**Crystals that contain oxygen compared by maximum atomic spin moments**

We calculated the maximum atomic spin moments of 16 crystals that contain oxygen with r2SCAN, running the calculations in VASP 6.6.1. The table gathers the results. The geometry of each crystal comes from an earlier relaxation with PBE+U, a separate method. The mean atomic mass is listed for convenience. It is taken from the formula, not from the calculations.

```
crystal     structure  max. spin moment of an atom (μB)  mean atomic mass (u)
Fe2Si2O7         C2/c                              4.13                 25.44
SrCo2Si2O8         C2                              3.02                 29.97
ZnCr4CuO8       F-43m                              2.85                 33.21
CsSrFeO3         Cmce                              3.86                 54.06
Sc3MnO6        Cmc2_1                              3.62                 28.58
Sr2MnB2O6      P2_1/c                              4.55                 31.62
MgMnPtO4         Imma                              4.42                 48.33
Cr2Fe3O8         Cmce                              3.99                 30.73
Mn11HgO16          C2                              4.44                 37.89
Cs3K3FeO4      P6_3mc                              3.91                 57.81
CaFe4O7          C2/c                              3.98                 31.29
YCr3Fe4O12       C2/m                              4.04                 33.01
V2Fe4O9        P2_1/c                              4.02                 31.28
VTlS2O8           P-1                              1.86                 37.29
Fe2Pb2O7         Ima2                              4.00                 58.01
RbNb2CrO7      Pmc2_1                              2.94                 39.57
```

Start by finding the ends of the range. Sr2MnB2O6 has the largest maximum atomic spin moment in the table, 4.55 μB, and VTlS2O8 has the smallest maximum atomic spin moment, 1.86 μB. For mean atomic mass and maximum atomic spin moment, this table shows no clear relation. Averaged over the 4 crystals that contain manganese, the maximum atomic spin moment is 4.26 μB, compared with 3.55 μB for the remaining crystals.